The table below gives the transverse speed of sound, minimum optical phonon frequency and minimum direct gap of 20 crystals that contain caesium, as calculated with PBEsol in Quantum ESPRESSO.

| crystal | transverse speed of sound (km/s) | min. optical phonon at Γ (cm⁻¹) | minimum direct gap (eV) |
|---|---|---|---|
| Cs2NaScF6 (Fm-3m) | 2.18 | 72.9 | 7.1 |
| Cs2NaYF6 (Fm-3m) | 2.08 | 61.1 | 7.1 |
| Cs2NaInF6 (Fm-3m) | 2.04 | 69.5 | 5.6 |
| CsAsF6 (R-3m) | 1.12 | 33.5 | 5.2 |
| Cs2ClF (R-3m) | 1.40 | 46.5 | 5.1 |
| CsRbTiF6 (P3m1) | 1.62 | 45.5 | 5.0 |
| Cs3BrCl2 (P-6m2) | 1.25 | 33.8 | 4.5 |
| Cs2NaAlCl6 (Fm-3m) | 2.03 | 51.3 | 4.1 |
| Cs2IBr (P4/mmm) | 1.14 | 20.7 | 4.0 |
| Cs3RbI4 (Im-3m) | 1.31 | 25.3 | 3.5 |
| Cs2HgO2 (I4/mmm) | 1.25 | 48.5 | 2.3 |
| CsRbGe2I6 (Pm) | 0.86 | 21.0 | 2.3 |
| CsLiTe (P4/nmm) | 1.49 | 48.4 | 2.3 |
| CsInS2 (R-3m) | 2.11 | 56.1 | 2.0 |
| Cs2InAgF6 (Fm-3m) | 1.58 | 55.6 | 1.9 |
| Cs2HgSe (Heusler) | 1.17 | 38.4 | 1.9 |
| Cs2NiF6 (Fm-3m) | 1.32 | 61.5 | 1.9 |
| Cs2HgTe2 (Pbam) | 0.98 | 14.1 | 1.7 |
| CsPbBrCl2 (P4/mmm) | 1.48 | −40.2 | 1.5 |
| CsSr2AsI2 (P-6m2) | 1.69 | 39.6 | 0.6 |

The highest transverse speed of sound in the table is found for Cs2NaScF6 (2.18 km/s), and the lowest for CsRbGe2I6 (0.86 km/s). Where the transverse speed of sound is higher, the minimum optical phonon frequency is mostly higher too. An exception is seen with CsPbBrCl2 and Cs2HgSe: CsPbBrCl2 has the higher transverse speed of sound (1.48 km/s against 1.17 km/s), yet its minimum optical phonon frequency (−40.2 cm⁻¹) is lower than that of Cs2HgSe (38.4 cm⁻¹). Likewise, CsSr2AsI2 does not follow the tendency when set beside Cs2NiF6. At 1.69 km/s, its transverse speed of sound is higher than the 1.32 km/s of Cs2NiF6, while its minimum optical phonon frequency (39.6 cm⁻¹) is lower than that of Cs2NiF6 (61.5 cm⁻¹). Although their transverse speeds of sound are nearly the same, 1.49 km/s for CsLiTe and 1.48 km/s for CsPbBrCl2, the two differ clearly in minimum optical phonon frequency: 48.4 cm⁻¹ for CsLiTe, −40.2 cm⁻¹ for CsPbBrCl2. The 4 crystals that contain sodium have a mean transverse speed of sound of 2.08 km/s, and the others one of 1.36 km/s. A remark on the phonon table: imaginary frequencies are shown as negative numbers. Such a frequency is taken to mean that the structure is not stable as it stands.